The formation energy and volume per atom of crystals of space group I-4m2

The following table gives calculated formation energy and volume per atom for 8 crystals of space group I-4m2. The calculations used PBE as implemented in GPAW 26.7.0.

```
crystal    formation energy (eV/atom)  volume per atom (Å³)
GeSb2Te4                      -0.0080                 32.18
GeSb2S4                       -0.1575                 23.42
GeSb2Se4                      -0.1588                 26.60
Ga3AsP2                       -0.3829                 22.16
VWMo2Si8                      -0.4293                 13.48
Zn3Te2S                       -0.5368                 26.00
ZrCoRuSi2                     -0.7644                 14.72
ZrNiRuSi2                     -0.7772                 14.72
```

A higher formation energy tends to go with a larger volume per atom, although not in every case. Take Ga3AsP2 and Zn3Te2S. The formation energy of Ga3AsP2 is higher, -0.3829 eV/atom against -0.5368 eV/atom, but its volume per atom, 22.16 Å³, is smaller than that of Zn3Te2S, 26.00 Å³. The formation energy is highest for GeSb2Te4, with -0.0080 eV/atom, and lowest for ZrNiRuSi2, with -0.7772 eV/atom.